## Computed mean nearest-neighbour distance and density for a set of crystals that contain titanium

The table lists the mean nearest-neighbour distance and density of 14 crystals that contain titanium, calculated with CHGNet 0.3.0 in the chgnet package. No calculation is needed for the mean atomic mass, which is determined by the formula.

```
crystal,structure,mean nearest-neighbour distance (Å),density (g/cm³),mean atomic mass (u)
TiC,P6_3mc,2.056,4.140,30
Ti3Hg,Pm-3n,2.689,8.022,86
Ti3SeS2,Cm,2.466,5.036,48
TiO,C2/m,2.032,4.815,32
TiCo3,Cu3Au type,2.542,8.027,56
TiVO4,P-42_1m,1.930,4.288,27
Ca2TiSnO6,P4/mmm,2.115,4.514,34
Hf3TiN4,Pm-3m,2.239,11.829,80
Ba3Ti2PbO9,Amm2,2.143,6.632,57
HfTiCrN3,I4mm,2.072,8.751,53
TiGe3O8,C2/m,1.910,5.461,33
HfTi2Nb3C5N,Cm,2.182,7.768,52
HfTi3O8,Cmmm,1.982,5.576,38
ZrTiO4,P4/nbm,1.934,5.150,34
```

- Ti3Hg has the largest mean nearest-neighbour distance in the table, at 2.689 Å, while TiGe3O8 has the smallest, at 1.910 Å.
- There is a broad tendency for the mean nearest-neighbour distance and the mean atomic mass to rise together, with some exceptions.
- Compare TiC and ZrTiO4: the mean nearest-neighbour distance is larger for TiC (2.056 Å as opposed to 1.934 Å), yet the mean atomic mass of TiC is lower, at 30 u against 34 u.